Below are formation energy and mean nearest-neighbour distance of 15 crystals that contain boron. All values were calculated with PET-OMat-S+D3(BJ) using UPET.

| crystal | structure | formation energy (eV/atom) | mean nearest-neighbour distance (Å) |
|---|---|---|---|
| In3BN4 | Cmc2_1 | −0.07 | 1.85 |
| AlInBN3 | P2_1 | −0.81 | 1.73 |
| AgBS2 | I-42d | −0.35 | 2.08 |
| ScB7N8 | Cmm2 | −1.02 | 1.48 |
| Al2InBSb4 | Pm | 0.16 | 2.50 |
| Ga4B3P7 | Cm | −0.27 | 2.09 |
| BAs | wurtzite | −0.01 | 2.06 |
| B6SbN7 | Fmm2 | −0.70 | 1.48 |
| AlBSb2 | P3m1 | 0.34 | 2.40 |
| AlB5N6 | Amm2 | −1.07 | 1.47 |
| AlB5As6 | Amm2 | 0.55 | 1.98 |
| B4C3 | R-3m | 0.24 | 1.61 |
| Ga2BAs3 | P3m1 | −0.02 | 2.26 |
| B3PN2 | Imm2 | −0.65 | 1.64 |
| BN | wurtzite | −1.35 | 1.56 |

- Of all entries, Al2InBSb4 reaches the largest mean nearest-neighbour distance (2.50 Å), while AlB5N6 has the smallest (1.47 Å).
- Crystals with a larger mean nearest-neighbour distance mostly have a higher formation energy as well.
- Compare AgBS2 with B4C3: mean nearest-neighbour distance 2.08 Å and 1.61 Å, formation energy −0.35 eV/atom and 0.24 eV/atom. Here the larger mean nearest-neighbour distance comes with the lower formation energy.
- Ga2BAs3 and AlB5As6 also go against the tendency. The mean nearest-neighbour distance of Ga2BAs3 is larger, 2.26 Å compared with 1.98 Å, while the formation energy of Ga2BAs3 is lower, −0.02 eV/atom compared with 0.55 eV/atom for AlB5As6.